The table below lists the mean nearest-neighbour distance and density of 18 crystals that contain gallium, as calculated with MS-B86bl in VASP 6.6.1.

| crystal | structure | mean nearest-neighbour distance (Å) | density (g/cm³) |
|---|---|---|---|
| Al2GaP3 | P3m1 | 2.38 | 2.9 |
| GaP | wurtzite | 2.37 | 4.0 |
| GaCuS2 | I-42d | 2.31 | 4.3 |
| Ga6SbP5 | P3m1 | 2.40 | 4.4 |
| Ga2InAsP2 | I-4m2 | 2.44 | 4.6 |
| GaS | rock salt | 2.62 | 4.7 |
| GaP | NiAs type | 2.56 | 5.0 |
| GaAs | zinc blende | 2.48 | 5.1 |
| Ga4As3N | P-43m | 2.21 | 5.4 |
| GaCuSe2 | I-42d | 2.43 | 5.4 |
| GaInSb2 | P3m1 | 2.73 | 5.5 |
| Ga4AsN3 | P-43m | 2.07 | 5.8 |
| GaSe | rock salt | 2.76 | 5.9 |
| Ga3InAs4 | Pm-3m | 2.73 | 6.4 |
| GaInAs2 | P4/mmm | 2.76 | 6.5 |
| GaTe | rock salt | 2.92 | 6.6 |
| GaIn3As4 | Pm-3m | 2.81 | 6.7 |
| Ga4Bi3Sb | I4mm | 2.90 | 8.2 |

A tendency can be seen for the mean nearest-neighbour distance to be larger in those crystals whose density is higher. The tendency does not hold for Ga4AsN3 and Ga2InAsP2. With a density of 5.8 g/cm³, Ga4AsN3 exceeds Ga2InAsP2 (4.6 g/cm³) in this respect, but its mean nearest-neighbour distance of 2.07 Å is smaller than that of Ga2InAsP2, which is 2.44 Å. With almost equal density, namely 5.8 g/cm³ for Ga4AsN3 and 5.9 g/cm³ for GaSe, the two crystals nevertheless show a clear difference in mean nearest-neighbour distance: 2.07 Å and 2.76 Å.